# Calculated longitudinal speed of sound, lattice parameter c and volume per atom of crystals of space group P31m

Below are the longitudinal speed of sound, lattice parameter c and volume per atom of 10 crystals of space group P31m, obtained from MACE-MPA-0+D3(BJ) calculations in MACE.

| crystal | longitudinal speed of sound (km/s) | c (Å) | volume per atom (Å³) |
|---|---|---|---|
| Si3Ge6SnPb2 | 4.0 | 6.93 | 25.3 |
| Ga6As5N | 4.5 | 6.38 | 20.5 |
| Al3Ga3Sb2As3P | 5.2 | 6.69 | 24.1 |
| B6Sb5N | 5.4 | 5.79 | 15.7 |
| Al3Ga3SbAs3P2 | 5.5 | 6.56 | 22.8 |
| Al5InP6 | 7.1 | 6.41 | 21.1 |
| B6As5N | 7.2 | 5.43 | 12.5 |
| AlIn2Si3C3N3 | 7.9 | 5.27 | 11.7 |
| Al2InSi3C3N3 | 9.1 | 5.12 | 11.0 |
| Al5GaN6 | 9.3 | 5.03 | 10.6 |

- No crystal in the table exceeds Al5GaN6 in longitudinal speed of sound, at 9.3 km/s, and none falls below Si3Ge6SnPb2, at 4.0 km/s.
- The lattice parameter c broadly decreases as the longitudinal speed of sound increases across the table.
- Al3Ga3SbAs3P2 is an exception: its longitudinal speed of sound is higher than that of Ga6As5N (5.5 km/s against 4.5 km/s), yet its lattice parameter c is larger (6.56 Å against 6.38 Å).
- Crystals that contain indium, 3 in number, average 8.0 km/s in longitudinal speed of sound, while the remainder average 5.9 km/s.

The calculations leave open whether each of these crystals can be made, and several exist only as theoretical structures.